The table gives density and lattice parameter a of 7 crystals of space group R3m that contain phosphorus. These are calculated values, obtained with SevenNet-0+D3(BJ) in SevenNet. The mean atomic mass is not a calculated result. It follows from the formula.

\begin{tabular}{lrrr}
\hline
crystal & mean atomic mass (u) & density (g/cm³) & a (Å) \\
\hline
In5As4P & 90.48 & 5.412 & 4.28 \\
In2AsP & 83.88 & 5.196 & 4.23 \\
Ga5As4P & 67.93 & 5.059 & 3.98 \\
AlGa4As4P & 63.65 & 4.744 & 3.98 \\
Al2GaIn4P7 & 57.13 & 4.106 & 4.03 \\
Al5As4P & 46.56 & 3.479 & 3.98 \\
Al5As2P3 & 37.77 & 2.960 & 3.91 \\
\hline
\end{tabular}

In5As4P has the largest lattice parameter a in the table, at 4.28 Å. Al5As2P3 has the smallest, at 3.91 Å. Crystals with a larger lattice parameter a mostly have a higher density as well. The trend fails for Al2GaIn4P7 and Ga5As4P. Of the two, Al2GaIn4P7 has the larger lattice parameter a, at 4.03 Å against 3.98 Å. Yet its density of 4.106 g/cm³ is lower than the 5.059 g/cm³ of Ga5As4P. Mean lattice parameter a: 4.18 Å for the 3 crystals that contain indium, 3.96 Å for the rest.